**Calculated longitudinal speed of sound, Poisson's ratio and minimum optical phonon frequency for crystals that contain boron**

The longitudinal speed of sound, Poisson's ratio and minimum optical phonon frequency of 7 crystals that contain boron are given in the table. All of them were obtained from calculations with LDA in CP2K 2026.2.

| crystal | longitudinal speed of sound (km/s) | Poisson's ratio | min. optical phonon at Γ (cm⁻¹) |
|---|---|---|---|
| GaBSbP (P3m1) | 6.026 | 0.21 | 77.70 |
| B2Te5 (I4/m) | 3.305 | 0.16 | 88.15 |
| GaBP2 (P3m1) | 7.732 | 0.20 | 118.37 |
| Sc3SnB (Pm-3m) | 6.478 | 0.18 | 129.61 |
| GaBN2 (R3m) | 9.121 | 0.27 | 264.11 |
| B2AsN (P-4m2) | 9.669 | 0.16 | 322.98 |
| B4AsN3 (P-43m) | 11.778 | 0.15 | 379.44 |

The minimum optical phonon frequency ranges from 77.70 cm⁻¹ for GaBSbP up to 379.44 cm⁻¹ for B4AsN3. On the whole, the minimum optical phonon frequency goes up with the longitudinal speed of sound: where the longitudinal speed of sound is higher, the minimum optical phonon frequency is mostly higher too. The tendency does not hold for GaBSbP and B2Te5. Although GaBSbP has a higher longitudinal speed of sound (6.026 km/s against 3.305 km/s), its minimum optical phonon frequency (77.70 cm⁻¹) is lower than that of B2Te5 (88.15 cm⁻¹). If you separate out the 3 crystals that contain nitrogen, their mean minimum optical phonon frequency is 322.18 cm⁻¹, compared with 103.46 cm⁻¹ for the rest.